**Point defects in crystals that contain aluminium: calculated distance to the site's neighbours, density of states near the Fermi level and change in volume per atom**

Using the unnamed code, I obtained the distance to the site's neighbours, density of states near the Fermi level and change in volume per atom of 9 point defects in crystals that contain aluminium at the PBEsol level. These calculated values are listed in the table.

| crystal | crystal structure | defect | mean distance to neighbours (Å) | DOS within 0.4 eV of the Fermi level (states/eV per atom) | change in volume (%) |
|---|---|---|---|---|---|
| Al10WMo | P312 | Ga-doped, cell of 48 atoms | 2.785 | 0.19 | 0.019 |
| Al5Mo | P6_322 | 12.5% Mn | 2.739 | 0.22 | −0.843 |
| Al3NiPt | Cm | Zn-doped, −0.5% biaxial strain in the (11-20) plane, cell of 30 atoms | 2.752 | 0.25 | −0.016 |
| Al2Cu | I4/mcm | 6.25% Ni | 2.855 | 0.36 | −2.066 |
| Al4CuW | Cmme | Fe-doped, cell of 36 atoms | 2.533 | 0.41 | 2.502 |
| AlCo2Si2 | P-3m1 | Mn-doped, cell of 30 atoms | 2.455 | 0.45 | 0.552 |
| Al3CoNi2 | P-3m1 | Ga-doped, cell of 36 atoms | 2.473 | 0.58 | 0.066 |
| La2Al3In | Pmm2 | 8.33% Zn | 2.687 | 0.60 | −0.347 |
| ThCr4Al8 | I4/mmm | 25% Co | 2.590 | 0.71 | −0.391 |

Of the crystals in the table, Fe-doped Al4CuW has the largest change in volume per atom, 2.502 %, and Al2Cu with 6.25% Ni has the smallest, −2.066 %. The distance to the site's neighbours and the change in volume per atom broadly run against each other in this table. A larger distance to the site's neighbours usually comes with a smaller change in volume per atom. This does not hold for Ga-doped Al10WMo and ThCr4Al8 with 25% Co. Although Ga-doped Al10WMo has the larger distance to the site's neighbours (2.785 Å against 2.590 Å), its change in volume per atom (0.019 %) is larger than that of ThCr4Al8 with 25% Co (−0.391 %).